**Shear modulus, effective electron mass and longitudinal speed of sound of crystals that contain magnesium**

The calculations cover 9 crystals that contain magnesium. They were run with PBEsol in VASP. The table collects the resulting shear modulus, effective electron mass and longitudinal speed of sound.

| crystal | structure | shear modulus (GPa) | electron mass (mₑ) | longitudinal speed of sound (km/s) |
|---|---|---|---|---|
| CaMgTe2 | P3m1 | 4.6 | 0.2 | 3.23 |
| Mg2BeCd2Te5 | R3m | 14.0 | 0.1 | 3.51 |
| MgCd2Se3 | P3m1 | 15.2 | 0.1 | 3.81 |
| MgHgS2 | R3m | 16.5 | 0.1 | 4.01 |
| MgZn2CdTe4 | Cm | 17.2 | 0.1 | 3.57 |
| MgZnHgS3 | P3m1 | 19.8 | 0.1 | 4.34 |
| MgZnS2 | R3m | 24.0 | 0.2 | 5.69 |
| CaMg2Hg3O6 | C2/m | 25.1 | 0.5 | 4.09 |
| Mg2ZnCdSe4 | R-3m | 32.4 | 0.2 | 4.53 |

A higher longitudinal speed of sound usually means a higher shear modulus in this table. The link is a tendency, not an exact one. One exception is MgCd2Se3 against MgZn2CdTe4. MgCd2Se3 has the higher longitudinal speed of sound (3.81 km/s against 3.57 km/s). Yet its shear modulus is lower: 15.2 GPa against 17.2 GPa. The 3 crystals that contain tellurium have a mean shear modulus of 11.9 GPa. The others have a mean of 22.2 GPa. A caution applies here. The calculations say nothing about whether each crystal can be made. Some are known only on paper.